# Crystals that contain gallium compared by mean nearest-neighbour distance and band gap

Using Quantum ESPRESSO and vdW-DF-cx, I worked out the mean nearest-neighbour distance and band gap of 7 crystals that contain gallium. The results are gathered in the table.

```
crystal     structure  mean nearest-neighbour distance (Å)  band gap (eV)
GaS         rock salt                                 2.60          0.000
GaInAs2         P-4m2                                 2.52          0.000
YGa2           P6/mmm                                 2.66          0.000
GaInTl2Se4      I-42m                                 2.69          0.438
GaAlAs2         P-4m2                                 2.46          0.925
GaS              R-3m                                 2.34          1.489
Cs2GaInSe4      I-42m                                 2.74          1.840
```

In this table I find no clear connection between the band gap and the mean nearest-neighbour distance.